Given: the maximum shift of a host atom, gap between filled and empty levels and outward shift of the neighbours of 6 point defects in crystals that contain indium, as calculated with PBEsol in VASP.

\begin{tabular}{lrrrrr}
\hline
crystal & crystal structure & defect & max. shift of a host atom (Å) & gap between filled and empty levels (eV) & mean outward shift of neighbours (Å) \\
\hline
GaIn3S6 & R3 & S vacancy (site 1 of 2), cell of 29 atoms & 0.80 & 0.773 & -0.13 \\
GaIn3As3P & R3m & Ga vacancy, cell of 31 atoms & 0.79 & 0.000 & -0.18 \\
Ga5InSb4As2 & P3m1 & Ga vacancy (site 4 of 5), cell of 35 atoms & 0.50 & 0.000 & -0.36 \\
AlGaIn2Sb4 & P-4m2 & Al vacancy, cell of 31 atoms & 0.38 & 0.000 & -0.36 \\
AlGa2InSb4 & Pmm2 & Al-on-In antisite, −2.25\% biaxial strain in the (100) plane, cell of 32 atoms & 0.12 & 0.220 & -0.11 \\
In5AsP4 & R3m & As-on-In antisite (site 2 of 5), cell of 30 atoms & 0.03 & 0.069 & -0.01 \\
\hline
\end{tabular}

Split the table: 3 crystals contain arsenic, with a mean gap between filled and empty levels of 0.023 eV. The others average 0.331 eV. As a tendency, the gap between filled and empty levels is larger where the outward shift of the neighbours is larger. The As-on-In antisite in In5AsP4 and the S vacancy in GaIn3S6 go against it. Although the outward shift of the neighbours of the As-on-In antisite in In5AsP4 (-0.01 Å) is larger than that of the S vacancy in GaIn3S6 (-0.13 Å), its gap between filled and empty levels (0.069 eV) is smaller than the 0.773 eV of the S vacancy in GaIn3S6.